Crystals that contain antimony: maximum zone-centre phonon frequency without LO shift, mean nearest-neighbour distance and minimum optical phonon frequency

Listed below are the maximum zone-centre phonon frequency without LO shift, mean nearest-neighbour distance and minimum optical phonon frequency of 13 crystals that contain antimony, as calculated in SIESTA with PBE.

| crystal | structure | max. phonon at Γ, no LO shift (cm⁻¹) | mean nearest-neighbour distance (Å) | min. optical phonon at Γ (cm⁻¹) |
|---|---|---|---|---|
| MgGeSbN | P3m1 | 610 | 2.166 | 106 |
| RbSbF6 | R-3 | 569 | 2.092 | 75 |
| CsSbF6 | R-3 | 565 | 2.107 | 55 |
| InBSb2 | R3m | 510 | 2.471 | 44 |
| Al2SbP | R3m | 409 | 2.481 | 75 |
| AlInSbP | R3m | 403 | 2.520 | 52 |
| Li3Sb | Fm-3m | 362 | 2.846 | 179 |
| Al2GaSb2As | Imm2 | 338 | 2.574 | 66 |
| InAlSb2 | P3m1 | 299 | 2.748 | 39 |
| ScPtSb | half-Heusler | 211 | 2.776 | 150 |
| In3Sb2As | I-4m2 | 189 | 2.797 | 38 |
| HgSb4 | P2_1/c | 167 | 2.852 | 23 |
| GeSb2Se4 | I-4m2 | 128 | 2.873 | -136 |

- The mean nearest-neighbour distance ranges from 2.092 Å for RbSbF6 to 2.873 Å for GeSb2Se4.
- As a general tendency, rather than a rule, the crystals with a larger mean nearest-neighbour distance are those with a lower maximum zone-centre phonon frequency without LO shift.
- Compared with InAlSb2, Li3Sb has the larger mean nearest-neighbour distance (2.846 Å against 2.748 Å) and nevertheless the higher maximum zone-centre phonon frequency without LO shift (362 cm⁻¹ against 299 cm⁻¹), contrary to the tendency.
- Li3Sb and HgSb4 have nearly the same mean nearest-neighbour distance (2.846 Å and 2.852 Å), yet their maximum zone-centre phonon frequency without LO shift differs clearly (362 cm⁻¹ against 167 cm⁻¹).

It should be borne in mind that a negative frequency in the table stands for an imaginary one, and that an imaginary frequency means the structure is not stable in the form considered.